Calculated work function, energy above the bulk and layer spacing for sheets that contain tellurium

This table records the calculated work function, energy above the bulk and layer spacing for 8 sheets that contain tellurium. All calculations were done with r2SCAN+D3(BJ) in the unnamed code.

| crystal | form | work function (eV) | energy above the bulk (J/m²) | layer spacing (Å) |
|---|---|---|---|---|
| Ta5Te2 | 2 layers | 3.81 | 0.678 | 12.450 |
| CuTe | 4 layers | 4.66 | 0.438 | 7.029 |
| Zr2TiTe6 | 2 layers | 4.99 | 0.406 | 6.729 |
| Zr2Te3Se | 2 layers | 5.06 | 0.372 | 6.696 |
| ZrHfTe2Se2 | 2 layers | 5.05 | 0.353 | 6.586 |
| Zr3TiTe8 | 2 layers | 5.03 | 0.348 | 6.952 |
| Hf3TiTe8 | 2 layers | 4.94 | 0.340 | 6.947 |
| Hf2Te3S | 2 layers | 4.83 | 0.285 | 7.031 |

Crystals with a larger work function mostly had a smaller layer spacing. Against this tendency, Zr2Te3Se had a larger work function than ZrHfTe2Se2 (5.06 eV against 5.05 eV) but a layer spacing that was larger (6.696 Å against 6.586 Å). In this set, the work function was largest for Zr2Te3Se, with 5.06 eV, and smallest for Ta5Te2, with 3.81 eV.